# Point defects in crystals that contain silicon: maximum shift of a host atom, defect formation energy and outward shift of the neighbours

8 point defects in crystals that contain silicon. Columns: maximum shift of a host atom, defect formation energy and outward shift of the neighbours. Values calculated with PET-OMAD-S, run in UPET 0.3.1.

```
crystal    crystal structure                                                                                          defect  max. shift of a host atom (Å)  defect formation energy (eV)  mean outward shift of neighbours (Å)
Si3Ge5Sn2               Imm2                                               Ge-on-Si antisite (site 1 of 2), cell of 30 atoms                          0.045                        −0.054                                   0.0
SiGe3                 P2_1/m                                                             Ge-on-Si antisite, cell of 32 atoms                          0.040                         0.026                                   0.0
Li2Si                   R-3m                                              Si-on-Li antisite (11-fold site), cell of 24 atoms                          0.229                         0.710                                   0.0
Si2GeC                    Pm                                                      Ge vacancy (site 1 of 2), cell of 31 atoms                          0.521                         1.188                                   0.2
TiPtSi2                   Pm                                            Pt vacancy (next to 4 Pt and 6 Si), cell of 31 atoms                          0.242                         1.992                                  −0.1
Si3Ge5                  Pmm2  Si vacancy (next to 3 Ge and 1 Si), +0.75% biaxial strain in the (100) plane, cell of 31 atoms                          0.470                         2.600                                  −0.4
Si7Ge                   P3m1                                                      Si vacancy (site 3 of 7), cell of 31 atoms                          0.668                         2.860                                   0.4
MoSi4C5                  R3m                                                C-on-Si antisite (site 4 of 4), cell of 40 atoms                          0.351                         3.220                                  −0.2
```

Of all entries, the Si vacancy in Si7Ge has the largest maximum shift of a host atom and the Ge-on-Si antisite in SiGe3 the smallest (0.668 Å and 0.040 Å). Where the maximum shift of a host atom is larger, the defect formation energy is mostly higher too. The Ge vacancy in Si2GeC vs the C-on-Si antisite in MoSi4C5: the maximum shift of a host atom of the Ge vacancy in Si2GeC is larger (0.521 Å vs 0.351 Å), its defect formation energy lower (1.188 eV vs 3.220 eV). Contrary to the trend. Energies are for neutral defects, with atoms taken from or returned to the pure elements.